# Comparing crystals of space group P3m1 by Debye temperature and elastic constant C44

The table brings together 9 crystals of space group P3m1 and their Debye temperature and elastic constant C44, every figure the result of a calculation with PET-OMat-S, run in UPET 0.3.1.

| crystal | elastic Debye temperature (K) | C44 (GPa) |
|---|---|---|
| TiMoN | 548.6 | 70.5 |
| CoNiPt2 | 296.8 | 39.9 |
| Ta3Nb5N8 | 670.0 | 194.2 |
| AlTlAsP | 251.5 | 24.5 |
| VSi5C6 | 935.0 | 90.4 |
| MoSiN2 | 686.6 | 109.2 |
| In6PN5 | 334.0 | 37.0 |
| Mg3Zn3SeS5 | 322.6 | 19.2 |
| Al4In2As3P3 | 346.6 | 30.0 |

A higher elastic constant C44 tends to go with a higher Debye temperature in this table. The trend is not without exceptions. The elastic constant C44 of CoNiPt2 is higher than that of Al4In2As3P3, 39.9 GPa compared with 30.0 GPa, but the Debye temperature of CoNiPt2 is lower: 296.8 K against 346.6 K.